### Notes on band gap and surface energy in films with (010) faces that contain sulfur

Calculated band gap and surface energy for 6 films with (010) faces that contain sulfur (PBEsol, CP2K).

\begin{tabular}{lrrrr}
\hline
crystal & crystal structure & film & band gap (eV) & surface energy (J/m²) \\
\hline
Pt2Se3S(010) & Cm & 5.6 Å & 0.000 & 1.065 \\
PdSeS(010) & P2\_12\_12\_1 & 11.5 Å & 0.000 & 0.672 \\
Zn5TeSe2S2(010) & Imm2 & 8.0 Å & 1.557 & 0.390 \\
Cu2GeSe2S(010) & Imm2 & 11.5 Å & 0.000 & 0.345 \\
BaSn2PbS4(010) & C2/m & 4.2 Å & 1.938 & 0.270 \\
Cs2HfS3(010) & P2\_1/m & 7.7 Å & 2.647 & 0.192 \\
\hline
\end{tabular}

Where the band gap is larger, the surface energy tends to be lower. Compare Zn5TeSe2S2(010) with Cu2GeSe2S(010): Zn5TeSe2S2(010) has the larger band gap (1.557 eV against 0.000 eV) but the higher surface energy (0.390 J/m² against 0.345 J/m²).